In this section we look at 8 antimony-doped crystals, whose distance to the site's neighbours, maximum gap near the Fermi level and maximum atomic spin moment were calculated with PBEsol in GPAW 26.7.0 and are given in the table below.

```json
[
  {"crystal": "NaS", "crystal structure": "P6_3/mmc", "defect": "Sb-doped, +1% biaxial strain in the (0001) plane, cell of 32 atoms", "mean distance to neighbours (Å)": 2.50, "max. gap near the Fermi level (eV)": 0.42, "max. spin moment of an atom (μB)": 0.2},
  {"crystal": "TiSnO4", "crystal structure": "F-43m", "defect": "Sb-doped, cell of 24 atoms", "mean distance to neighbours (Å)": 1.91, "max. gap near the Fermi level (eV)": 2.15, "max. spin moment of an atom (μB)": 0.2},
  {"crystal": "Al6Te2Se3S", "crystal structure": "–", "defect": "Sb-doped, sheet, cell of 36 atoms", "mean distance to neighbours (Å)": 2.61, "max. gap near the Fermi level (eV)": 1.22, "max. spin moment of an atom (μB)": 0.2},
  {"crystal": "Ga2CdS4", "crystal structure": "I-4", "defect": "Sb-doped, cell of 35 atoms", "mean distance to neighbours (Å)": 2.68, "max. gap near the Fermi level (eV)": 1.18, "max. spin moment of an atom (μB)": 0.2},
  {"crystal": "Si3N4", "crystal structure": "P31c", "defect": "Sb-doped, cell of 28 atoms", "mean distance to neighbours (Å)": 2.02, "max. gap near the Fermi level (eV)": 1.62, "max. spin moment of an atom (μB)": 0.2},
  {"crystal": "SrLi4Se2Br2", "crystal structure": "P4/mmm", "defect": "Sb-doped, cell of 36 atoms", "mean distance to neighbours (Å)": 2.78, "max. gap near the Fermi level (eV)": 0.88, "max. spin moment of an atom (μB)": 0.3},
  {"crystal": "SiO2", "crystal structure": "P4_32_12", "defect": "Sb-doped, cell of 24 atoms", "mean distance to neighbours (Å)": 1.97, "max. gap near the Fermi level (eV)": 3.18, "max. spin moment of an atom (μB)": 0.2},
  {"crystal": "LiGaSe2", "crystal structure": "Pna2_1", "defect": "Sb-doped, cell of 32 atoms", "mean distance to neighbours (Å)": 2.76, "max. gap near the Fermi level (eV)": 1.12, "max. spin moment of an atom (μB)": 0.3}
]
```

The table suggests that the maximum atomic spin moment generally follows the distance to the site's neighbours: crystals whose distance to the site's neighbours is larger mostly have a maximum atomic spin moment that is larger too. The distance to the site's neighbours ranges from 1.91 Å for Sb-doped TiSnO4 up to 2.78 Å for Sb-doped SrLi4Se2Br2.